The table below gives outward shift of the neighbours and maximum shift of a host atom for 11 lanthanum vacancies. All values were obtained from PET-OMat-S calculations carried out in UPET.

```
crystal    crystal structure                                                                defect  mean outward shift of neighbours (Å)  max. shift of a host atom (Å)
LaNi2Si                 R-3m                                          La vacancy, cell of 31 atoms                                   0.0                          0.153
La2C3                  I-43d                                          La vacancy, cell of 39 atoms                                   0.2                          0.318
KLaTi2O6              P4/mmm                                          La vacancy, cell of 39 atoms                                   0.1                          0.123
KLaO2                   R-3m                                          La vacancy, cell of 27 atoms                                   0.4                          0.423
LiLa2FeO6                R-3                                          La vacancy, cell of 39 atoms                                   0.2                          0.285
KLaC4                     C2                                          La vacancy, cell of 23 atoms                                   0.0                          1.288
La2O3                 P6/mmm  La vacancy, +2% biaxial strain in the (0001) plane, cell of 29 atoms                                   0.2                          0.401
LaCr2BO6                 R32                                          La vacancy, cell of 39 atoms                                  −0.5                          0.593
LaMg2            cubic Laves                                          La vacancy, cell of 23 atoms                                   0.0                          0.112
LaPd3             Cu3Au type                                          La vacancy, cell of 31 atoms                                  −0.1                          0.085
Ca3La3Pb2               R-3m                                          La vacancy, cell of 31 atoms                                  −0.1                          0.283
```

- Of all entries, the La vacancy in KLaC4 shows the largest maximum shift of a host atom and the La vacancy in LaPd3 the smallest, at 1.288 Å and 0.085 Å respectively.
- For these crystals, knowing the outward shift of the neighbours says little about the maximum shift of a host atom.
- Averaged over the 3 crystals that contain potassium, the maximum shift of a host atom is 0.611 Å. For the remaining crystals, the average is 0.279 Å.